Crystals of space group P2_1/m that contain platinum: lattice parameter c and formation energy

I ran PET-OMAD-S calculations in UPET 0.3.1 on 7 crystals of space group P2_1/m that contain platinum to get their lattice parameter c and formation energy. The table gives the results.

| crystal | c (Å) | formation energy (eV/atom) |
|---|---|---|
| PtIrSi2 | 6.02 | -0.773 |
| PdPtSi2 | 5.97 | -0.690 |
| TiPtSi2 | 5.98 | -0.637 |
| Pt2SiGe | 6.02 | -0.625 |
| Pt2TeS | 6.68 | -0.291 |
| PdPtTe2 | 7.01 | -0.275 |
| Cu2Pt | 6.38 | -0.118 |

As a rule, a higher formation energy goes with a larger lattice parameter c in this table. Compare TiPtSi2 with PtIrSi2: the first has the higher formation energy (-0.637 eV/atom against -0.773 eV/atom) and still the smaller lattice parameter c (5.98 Å against 6.02 Å). For the 4 entries that contain silicon, the mean formation energy comes to -0.681 eV/atom, compared with -0.228 eV/atom for all others.